Calculated minimum direct gaps for crystals with the zinc-blende structure

We consider 9 crystals with the zinc-blende structure. Their minimum direct gaps were computed in Elk at the PBE level and are listed below. The structures used here come from an earlier relaxation with r2SCAN. Unlike the other columns, the mean atomic mass requires no calculation. The formula determines it.

```
crystal  minimum direct gap (eV)  mean atomic mass (u)
HfC                        0.269                    95
TiC                        0.443                    30
CdSe                       0.560                    96
CdS                        1.097                    72
ZnSe                       1.292                    72
GaP                        1.816                    50
ZnS                        2.148                    49
BP                         3.413                    21
AlN                        4.198                    20
```

The mean atomic mass and the minimum direct gap tend to move in opposite directions. Where the mean atomic mass is higher, the minimum direct gap is mostly smaller. ZnSe is an exception. Its mean atomic mass is higher than that of TiC (72 u against 30 u). Yet its minimum direct gap, 1.292 eV, is larger than that of TiC, 0.443 eV.